### Computed surface energy and mean nearest-neighbour distance, films with (110) faces that contain platinum

For 16 films with (110) faces that contain platinum, the table shows surface energy and mean nearest-neighbour distance. These are results of PET-OMat-S calculations run in UPET 0.3.1.

```
crystal	crystal structure	film	surface energy (J/m²)	mean nearest-neighbour distance (Å)
PtSnSe4(110)	Imma	8.2 Å	0.404	2.518
NiPtSi(110)	I-4m2	3.9 Å	1.539	2.367
Mn2PdPt(110)	Pmmm	6.6 Å	1.275	2.656
FeCoPt2(110)	Pmmm	4.3 Å	1.638	2.572
Pt3Ir(110)	P4/mmm	7.9 Å	2.052	2.696
NiPt(110)	P4/mmm	5.7 Å	2.172	2.605
CoPt(110)	P4/mmm	7.6 Å	2.176	2.575
CsRbPtCl6(110)	F-43m	14.7 Å	0.076	2.616
CoPtSiGe(110)	P4mm	9.3 Å	0.719	2.374
VNiPt(110)	Imm2	8.7 Å	2.048	2.525
Ni3Pt(110)	P4/mmm	3.7 Å	2.132	2.403
Fe2PdPt(110)	P4/mmm	3.8 Å	1.959	2.582
FeNi2Pt(110)	Pmmm	6.3 Å	1.805	2.515
CoNiPt2(110)	Pmmm	4.4 Å	1.677	2.556
MgNbPt2(110)	P4/mmm	6.1 Å	1.783	2.776
MnPtSb(110)	half-Heusler	10.9 Å	0.986	2.637
```

The mean nearest-neighbour distance and the surface energy show no obvious connection here. PtSnSe4(110) (2.518 Å) and VNiPt(110) (2.525 Å) are close in mean nearest-neighbour distance, yet their surface energy values, 0.404 J/m² and 2.048 J/m², differ clearly. The lowest surface energy is that of CsRbPtCl6(110), 0.076 J/m². The highest is that of CoPt(110), 2.176 J/m².